Calculated elastic constant C12 and formation energy of crystals that contain ruthenium

Calculations with PBEsol in the unnamed code gave the elastic constant C12 and formation energy of 9 crystals that contain ruthenium, which are collected in the table below.

```
crystal	structure	C12 (GPa)	formation energy (eV/atom)
AgIrRuMo	P3m1	222	0.1661
NiRu	P4/mmm	212	0.1644
Nb7Ru	I4/mmm	180	-0.1298
CrCoRuSi	F-43m	238	-0.3263
TiRuWC	P6_3mc	202	-0.3672
Ru4SiGe3	R3	142	-0.4055
NbAlNiRu	P4mm	154	-0.4117
K2ZrRuO6	Fm-3m	69	-1.9938
Ba2LaRuO6	R-3	136	-2.4556
```

A higher formation energy was usually found in the crystals whose elastic constant C12 was higher. Compared with NiRu, CrCoRuSi had a higher elastic constant C12, 238 GPa against 212 GPa, and yet a lower formation energy, -0.3263 eV/atom against 0.1644 eV/atom, contrary to the tendency. No crystal in the table exceeded CrCoRuSi in elastic constant C12 (238 GPa), and none fell below K2ZrRuO6 (69 GPa).